The mean nearest-neighbour distance, density of states near the Fermi level and surface energy of films with (11-20) faces

The table covers 19 films with (11-20) faces. Its columns give the mean nearest-neighbour distance, density of states near the Fermi level and surface energy, as calculated with LDA in the unnamed code.

```
crystal             crystal structure    film  mean nearest-neighbour distance (Å)  DOS within 0.2 eV of the Fermi level (states/eV per atom)  surface energy (J/m²)
YTaC2(11-20)                     R-3m   9.7 Å                                 2.16                                                      0.273                   2.79
Si3Ge3Sn2C2(11-20)                R3m   7.4 Å                                 2.12                                                      0.303                   0.72
SiSn2C(11-20)                     R3m   7.7 Å                                 2.10                                                      0.330                   0.76
CdSnTe2(11-20)                   R-3m   6.5 Å                                 2.88                                                      0.341                   0.52
SiGe2C(11-20)                     R3m   5.3 Å                                 1.99                                                      0.394                   1.12
NbN(11-20)                    WC type  11.7 Å                                 2.15                                                      0.418                   3.39
WMo2C3(11-20)                   P-6m2   8.6 Å                                 2.11                                                      0.421                   4.08
NaFeO2(11-20)                    R-3m   4.3 Å                                 1.94                                                      0.474                   1.34
TiWC2(11-20)                     R-3m   4.5 Å                                 2.07                                                      0.503                   3.71
GeSn(11-20)                 NiAs type   9.7 Å                                 2.79                                                      0.546                   0.73
HfTiTaN3(11-20)                  P3m1   6.1 Å                                 2.03                                                      0.556                   3.03
WMoN2(11-20)                     P3m1   5.6 Å                                 2.05                                                      0.562                   2.82
MoN(11-20)                   P6_3/mmc   5.6 Å                                 2.05                                                      0.571                   2.84
CdNiO2(11-20)                    P3m1   9.8 Å                                 1.92                                                      0.626                   0.63
NiCu3(11-20)                     R-3m   4.9 Å                                 2.37                                                      0.734                   2.40
MnMoN2(11-20)                P6_3/mmc   4.2 Å                                 1.93                                                      0.774                   2.86
LaCo2Ge(11-20)                   R-3m   6.1 Å                                 2.35                                                      0.821                   1.61
Au2PtIr(11-20)                  P-6m2   5.5 Å                                 2.55                                                      1.022                   1.85
CoPt(11-20)                      R-3m   8.0 Å                                 2.48                                                      1.315                   2.62
```

Of the crystals in the table, CoPt(11-20) has the highest density of states near the Fermi level, at 1.315 states/eV per atom. YTaC2(11-20) has the lowest, at 0.273 states/eV per atom. Knowing the density of states near the Fermi level of a crystal in this table says little about its surface energy.